# Densities of states near the Fermi level of crystals that contain boron

Using VASP with rSCAN, we obtained the densities of states near the Fermi level of 13 crystals that contain boron, listed in the table below. Before these calculations, all structures were relaxed with a different method, r2SCAN. Unlike the other columns, the mean atomic mass comes from the formula and not from the calculations.

```json
[
  {"crystal": "MoB", "structure": "Cmcm", "DOS within 0.2 eV of the Fermi level (states/eV per atom)": 0.4, "mean atomic mass (u)": 53.4},
  {"crystal": "LuRu3B2", "structure": "P6/mmm", "DOS within 0.2 eV of the Fermi level (states/eV per atom)": 0.6, "mean atomic mass (u)": 83.3},
  {"crystal": "TaNbB2", "structure": "P-6m2", "DOS within 0.2 eV of the Fermi level (states/eV per atom)": 0.1, "mean atomic mass (u)": 73.9},
  {"crystal": "InBAs2", "structure": "R3m", "DOS within 0.2 eV of the Fermi level (states/eV per atom)": 0.1, "mean atomic mass (u)": 68.9},
  {"crystal": "KAu2BN2", "structure": "I4/mmm", "DOS within 0.2 eV of the Fermi level (states/eV per atom)": 0.3, "mean atomic mass (u)": 78.6},
  {"crystal": "AlB3Sb2N2", "structure": "P3m1", "DOS within 0.2 eV of the Fermi level (states/eV per atom)": 0.2, "mean atomic mass (u)": 41.4},
  {"crystal": "Sc2Ge2B", "structure": "I4/mmm", "DOS within 0.2 eV of the Fermi level (states/eV per atom)": 0.5, "mean atomic mass (u)": 49.2},
  {"crystal": "Mo2B", "structure": "I4/mcm", "DOS within 0.2 eV of the Fermi level (states/eV per atom)": 0.7, "mean atomic mass (u)": 67.6},
  {"crystal": "InBSb2", "structure": "R3m", "DOS within 0.2 eV of the Fermi level (states/eV per atom)": 0.1, "mean atomic mass (u)": 92.3},
  {"crystal": "AlB3As2N2", "structure": "P3m1", "DOS within 0.2 eV of the Fermi level (states/eV per atom)": 0.0, "mean atomic mass (u)": 29.7},
  {"crystal": "Sc2BC2", "structure": "I4/mmm", "DOS within 0.2 eV of the Fermi level (states/eV per atom)": 0.4, "mean atomic mass (u)": 24.9},
  {"crystal": "La3Ni2B2N3", "structure": "I4/mmm", "DOS within 0.2 eV of the Fermi level (states/eV per atom)": 0.4, "mean atomic mass (u)": 59.8},
  {"crystal": "Mn2B", "structure": "I4/mcm", "DOS within 0.2 eV of the Fermi level (states/eV per atom)": 0.8, "mean atomic mass (u)": 40.2}
]
```

No crystal in the table exceeds the density of states near the Fermi level of Mn2B, and none falls below that of AlB3As2N2. We find no clear link between the density of states near the Fermi level and the mean atomic mass for this set of crystals.